### Table of calculated formation energy, band gap and maximum zone-centre phonon frequency without LO shift for crystals of four elements

We calculated the formation energy, band gap and maximum zone-centre phonon frequency without LO shift of 16 crystals of four elements using PBE+D3(BJ) as implemented in VASP, and the results are collected in the following table. The column of mean atomic masses is derived from the formulas and is not a result of the calculations.

| crystal | formation energy (eV/atom) | mean atomic mass (u) | band gap (eV) | max. phonon at Γ, no LO shift (cm⁻¹) |
|---|---|---|---|---|
| MgCdH4O4 (C2/m) | -1.428 | 20.5 | 2.45 | 3728 |
| B4AsPN2 (Imm2) | 0.442 | 22.1 | 0.00 | 1338 |
| HfTiN2Cl2 (Pmm2) | -1.762 | 54.2 | 0.97 | 702 |
| SiPbCS (R3m) | 0.400 | 69.8 | 0.46 | 970 |
| ZnCdAsCl (R3m) | -0.267 | 72.0 | 0.00 | 251 |
| ZnCdSeS (P3m1) | -0.624 | 72.2 | 0.63 | 278 |
| ScNbP2I2 (Pm) | -0.750 | 75.6 | 0.55 | 406 |
| Ga4Te2SeS (Cm) | -0.447 | 80.6 | 0.54 | 309 |
| ZnCdAsBr (R3m) | -0.265 | 83.2 | 0.00 | 253 |
| MgCdI2Br2 (Pmm2) | -1.175 | 91.7 | 2.26 | 312 |
| ZrHfI4Cl4 (P2) | -1.581 | 91.9 | 1.91 | 360 |
| ZnCdAsI (P3m1) | -0.312 | 94.9 | 0.21 | 248 |
| ZrHfSnSe6 (P312) | -0.955 | 95.8 | 0.00 | 238 |
| AlAuTeSe (Pmm2) | -0.209 | 107.6 | 0.00 | 283 |
| CuBiI2Br2 (P2/m) | -0.625 | 114.4 | 0.35 | 164 |
| ZnPbTeSe (Pmm2) | -0.288 | 119.8 | 0.00 | 204 |

The maximum zone-centre phonon frequency without LO shift is highest for MgCdH4O4 (3728 cm⁻¹) and lowest for CuBiI2Br2 (164 cm⁻¹). Across the table, the mean atomic mass generally runs opposite to the maximum zone-centre phonon frequency without LO shift: where the maximum zone-centre phonon frequency without LO shift is higher, the mean atomic mass is usually lower. For ZrHfI4Cl4 and ZnCdAsCl the tendency does not hold. With 360 cm⁻¹, the maximum zone-centre phonon frequency without LO shift of ZrHfI4Cl4 is higher than the 251 cm⁻¹ of ZnCdAsCl, yet its mean atomic mass, 91.9 u, is higher than 72.0 u. An additional exception appears for MgCdI2Br2 and ZnCdSeS, where the higher maximum zone-centre phonon frequency without LO shift belongs to MgCdI2Br2 (312 cm⁻¹, as opposed to 278 cm⁻¹) even though the mean atomic mass of MgCdI2Br2 is higher (91.7 u compared with 72.2 u).

Compared with measured values, the band gaps from PBE+D3(BJ) are usually smaller.